Calculations with VASP at the PBE level have now been completed for 9 crystals of two elements, and the table gives their minimum optical phonon frequency, maximum zone-centre phonon frequency without LO shift, mean nearest-neighbour distance and Fermi velocity.

\begin{tabular}{lrrrrr}
\hline
crystal & structure & min. optical phonon at Γ (cm⁻¹) & max. phonon at Γ, no LO shift (cm⁻¹) & mean nearest-neighbour distance (Å) & mean Fermi velocity (×10⁵ m/s) \\
\hline
AlC & P6\_3/mmc & 145.48 & 653 & 2.01 & 5.03 \\
Al2Mo & antifluorite & 259.89 & 271 & 2.64 & 3.88 \\
NiPt2 & fluorite & 119.68 & 259 & 2.50 & 2.20 \\
CoCu3 & Cu3Au type & 165.55 & 245 & 2.55 & 2.17 \\
CuRh & Pmma & 101.27 & 241 & 2.60 & 2.64 \\
AlSn & WC type & 122.29 & 221 & 2.94 & 12.07 \\
MgAg3 & Cmmm & 44.47 & 211 & 2.90 & 11.15 \\
NaSb & P4/mmm & 106.56 & 168 & 3.30 & 10.55 \\
InCd3 & Cu3Au type & 52.70 & 109 & 3.24 & 12.90 \\
\hline
\end{tabular}

Crystals with a higher maximum zone-centre phonon frequency without LO shift mostly have a smaller mean nearest-neighbour distance, though not in every case. Against this trend, Al2Mo has a higher maximum zone-centre phonon frequency without LO shift than CoCu3 (271 cm⁻¹ and 245 cm⁻¹), but its mean nearest-neighbour distance of 2.64 Å is larger than the 2.55 Å of CoCu3. The largest mean nearest-neighbour distance in the table belongs to NaSb, at 3.30 Å, and the smallest to AlC, at 2.01 Å.